Below, the table shows the band gaps of 7 crystals of space group Pna2_1, as we calculate them with mBJ in VASP 6.6.1. The crystal structures come from an earlier relaxation with PBE. The formula of each crystal fixes its mean atomic mass, so this column is not a result of the calculations.

| crystal | band gap (eV) | mean atomic mass (u) |
|---|---|---|
| MgGeN2 | 3.8 | 31 |
| MgSiN2 | 5.3 | 20 |
| LiGaO2 | 5.3 | 27 |
| ZnSiN2 | 4.3 | 30 |
| NaGaO2 | 5.5 | 31 |
| GaInO3 | 3.4 | 47 |
| InAlN2 | 2.5 | 42 |

Of all the crystals here, NaGaO2 shows the largest band gap, at 5.5 eV, while InAlN2 shows the smallest band gap, at 2.5 eV. Crystals with a larger band gap tend to have a lower mean atomic mass. Compared with MgSiN2, NaGaO2 goes against the trend. It has a larger band gap, 5.5 eV instead of 5.3 eV, and still its mean atomic mass of 31 u is higher than the 20 u of MgSiN2.